### Computed surface energy and minimum direct gap across films with (110) faces

Set: 14 films with (110) faces. Quantities: surface energy and minimum direct gap. Source: r2SCAN calculations in the unnamed code.

| crystal | crystal structure | film | surface energy (J/m²) | minimum direct gap (eV) |
|---|---|---|---|---|
| BN(110) | zinc blende | 11.5 Å | 3.0 | 3.6 |
| ZrO2(110) | P2_1/c | 10.9 Å | 1.5 | 4.2 |
| YPO4(110) | I4_1/amd | 9.7 Å | 1.1 | 5.4 |
| In2Ge2O7(110) | C2/m | 5.2 Å | 1.0 | 2.5 |
| YScInN3(110) | I4mm | 4.7 Å | 1.0 | 0.9 |
| GaInP2(110) | Pmn2_1 | 3.6 Å | 0.8 | 0.5 |
| TaAgS3(110) | Cmcm | 6.5 Å | 0.8 | 0.8 |
| Ga2GeTe(110) | I-42d | 16.8 Å | 0.6 | 1.0 |
| InAs(110) | zinc blende | 6.6 Å | 0.6 | 1.2 |
| In2AsP(110) | I-42d | 4.3 Å | 0.5 | 2.1 |
| ThBaTe4(110) | C2/m | 11.4 Å | 0.5 | 1.5 |
| CdS(110) | zinc blende | 18.5 Å | 0.5 | 1.8 |
| LiCl(110) | rock salt | 8.9 Å | 0.4 | 5.8 |
| SnSeS(110) | Imma | 13.3 Å | 0.3 | 0.8 |

The minimum direct gap is largest for LiCl(110) and smallest for GaInP2(110). The two values are 5.8 eV and 0.5 eV. The minimum direct gap and the surface energy show no clear relation in this table. The 3 crystals that contain oxygen have a mean minimum direct gap of 4.0 eV. The rest average 1.8 eV.